Magnesium vacancies: outward shift of the neighbours and defect formation energy

We calculated the outward shift of the neighbours and defect formation energy of 13 magnesium vacancies with PBEsol, using VASP, and collect the values below.

| crystal | crystal structure | defect | mean outward shift of neighbours (Å) | defect formation energy (eV) |
|---|---|---|---|---|
| CaMgSi | Pnma | Mg vacancy, cell of 23 atoms | 0.1 | 1.9 |
| Mg3CdF8 | Cmmm | Mg vacancy (site 1 of 2), cell of 23 atoms | 0.2 | 12.3 |
| Mg2Hg | Pnma | Mg vacancy (site 1 of 2), cell of 23 atoms | 0.0 | 0.8 |
| Mg2Zn4Te3Se3 | P3m1 | Mg vacancy (next to 3 Se and 1 Te), cell of 35 atoms | -0.2 | 4.1 |
| BaLaMg4 | F-43m | Mg vacancy, cell of 23 atoms | 0.0 | 1.1 |
| Mg5CdO6 | C2/m | Mg vacancy (site 2 of 3), cell of 23 atoms | 0.1 | 7.8 |
| Mg6ZnCdO8 | P4/mmm | Mg vacancy (site 3 of 3), cell of 31 atoms | 0.1 | 6.5 |
| MgAuSb | I-4m2 | Mg vacancy, −2% biaxial strain in the (001) plane, cell of 23 atoms | 0.0 | 0.8 |
| Mg3ZnO4 | Pmmm | Mg vacancy (site 1 of 2), cell of 31 atoms | 0.1 | 7.9 |
| MgSiO3 | C2/m | Mg vacancy, cell of 29 atoms | 0.0 | 7.8 |
| MgO | rock salt | Mg vacancy, cell of 53 atoms | 0.1 | 8.5 |
| Mg5ZnO6 | C2/m | Mg vacancy (site 3 of 3), cell of 23 atoms | 0.1 | 8.3 |
| Mg6SnAs | Amm2 | Mg vacancy (next to 2 As and 10 Mg), cell of 31 atoms | -0.2 | 0.2 |

At the top of the defect formation energy range stands the Mg vacancy in Mg3CdF8 with 12.3 eV. At the bottom stands the Mg vacancy in Mg6SnAs with 0.2 eV. The outward shift of the neighbours and the defect formation energy tend to move together. Where the outward shift of the neighbours is larger, the defect formation energy is mostly higher too. Compare the Mg vacancy in CaMgSi and the Mg vacancy in MgSiO3: the outward shift of the neighbours is 0.1 Å for the Mg vacancy in CaMgSi and 0.0 Å for the Mg vacancy in MgSiO3, while the defect formation energy is 1.9 eV and 7.8 eV. Against the tendency, the defect formation energy of the Mg vacancy in CaMgSi is lower. Crystals that contain oxygen (6 in the table) reach a mean defect formation energy of 7.8 eV, compared with 3.0 eV for the rest.

The pure elements serve as the source and sink of atoms for the defect energies, and the defects carry no charge.